Using the unnamed code with r2SCAN, we computed Debye temperature, density, longitudinal speed of sound and elastic constant C12 for 12 crystals that contain lead. The values follow.

| crystal | structure | elastic Debye temperature (K) | density (g/cm³) | longitudinal speed of sound (km/s) | C12 (GPa) |
|---|---|---|---|---|---|
| YPb3 | Cu3Au type | 106 | 10.28 | 2.556 | 53 |
| AuPb | NiAs type | 128 | 13.16 | 2.619 | 62 |
| RbPb2AsBr2 | P-6m2 | 153 | 6.03 | 2.795 | 23 |
| SiPb | NiAs type | 182 | 7.79 | 3.217 | 39 |
| PdPb | NiAs type | 169 | 11.83 | 3.237 | 84 |
| Ca3La3Pb2 | R-3m | 204 | 6.07 | 3.315 | 23 |
| GePb4C3 | P-43m | 241 | 8.95 | 3.670 | 54 |
| IrPb | NiAs type | 220 | 15.78 | 3.673 | 111 |
| PbF2 | fluorite | 229 | 7.85 | 3.744 | 59 |
| Sn3PbSe4 | Pm-3m | 235 | 6.57 | 3.787 | 14 |
| SnPb2S3 | P-3m1 | 247 | 6.71 | 3.886 | 30 |
| Ge11Pb | P3m1 | 314 | 5.75 | 4.608 | 37 |

Crystals whose density is higher tend to have a higher elastic constant C12 as well. Compared with Ge11Pb, Sn3PbSe4 has a higher density (6.57 g/cm³, 5.75 g/cm³) and still a lower elastic constant C12 (14 GPa, 37 GPa). The highest elastic constant C12 belongs to IrPb (111 GPa), the lowest to Sn3PbSe4 (14 GPa).